Calculations with LDA in CP2K 2026.2 were carried out for 13 crystals that contain titanium. The table gives the resulting minimum direct gaps. The structures used here are those obtained from a relaxation with PBE. The column for mean atomic mass requires no calculation of the kind described above. It is determined by the formula.

| crystal | structure | mean atomic mass (u) | minimum direct gap (eV) |
|---|---|---|---|
| TiSi2O6 | C222 | 22 | 4.03 |
| TiSiO4 | P2 | 23 | 3.73 |
| MgTiO3 | R-3 | 24 | 3.48 |
| ZrTiZn2O6 | R3 | 37 | 3.20 |
| MgTi2O5 | Cmcm | 25 | 2.78 |
| Zr3Ti2Pb5O15 | R3m | 66 | 2.61 |
| TiO2 | Pbca | 27 | 2.21 |
| ZrTi3O8 | P-4m2 | 30 | 2.08 |
| TiSnO3 | R-3 | 43 | 1.88 |
| TiSnPb2O6 | Amm2 | 68 | 1.87 |
| TiMnO3 | R-3 | 30 | 1.43 |
| TiSiC2 | P3m1 | 25 | 1.22 |
| TiSi5N8 | R-3m | 21 | 0.75 |

The mean atomic mass and the minimum direct gap do not appear to be related in any clear way here. The largest minimum direct gap in the table belongs to TiSi2O6, at 4.03 eV. The smallest belongs to TiSi5N8, at 0.75 eV.